### Outward shift of the neighbours and maximum shift of a host atom of titanium vacancies

Calculations with EAM in LAMMPS were carried out for 10 titanium vacancies, and the resulting outward shift of the neighbours and maximum shift of a host atom are collected in the table.

| crystal | crystal structure | defect | mean outward shift of neighbours (Å) | max. shift of a host atom (Å) |
|---|---|---|---|---|
| TiTaNi4 | F-43m | Ti vacancy, cell of 23 atoms | -0.01 | 0.011 |
| TiAl | P4/mmm | Ti vacancy, cell of 31 atoms | -0.02 | 0.053 |
| Ti2Ag | I4/mmm | Ti vacancy, cell of 26 atoms | -0.03 | 0.030 |
| TiAl3 | Cmmm | Ti vacancy, cell of 35 atoms | -0.03 | 0.041 |
| TiAl2 | I4_1/amd | Ti vacancy, cell of 23 atoms | -0.03 | 0.063 |
| Ti6AgAu | Fm-3m | Ti vacancy, cell of 31 atoms | -0.04 | 0.061 |
| TiAlCu | P3m1 | Ti vacancy, cell of 26 atoms | -0.05 | 0.072 |
| TiW | CsCl type | Ti vacancy, cell of 31 atoms | -0.05 | 0.049 |
| TiTaAl6 | P4/mmm | Ti vacancy, cell of 31 atoms | -0.07 | 0.092 |
| TiTa3 | Fm-3m | Ti vacancy, cell of 31 atoms | -0.08 | 0.076 |

A larger maximum shift of a host atom mostly goes together with a smaller outward shift of the neighbours in this table. Exceptions exist, such as the Ti vacancy in TiAl2 compared with the Ti vacancy in TiW. The maximum shift of a host atom of the Ti vacancy in TiAl2 (0.063 Å) is larger than that of the Ti vacancy in TiW (0.049 Å), but its outward shift of the neighbours (-0.03 Å) is larger than -0.05 Å. A further exception is found for the Ti vacancy in TiAl and the Ti vacancy in Ti2Ag: the Ti vacancy in TiAl has the larger maximum shift of a host atom of the two (0.053 Å against 0.030 Å), yet its outward shift of the neighbours is larger (-0.02 Å against -0.03 Å).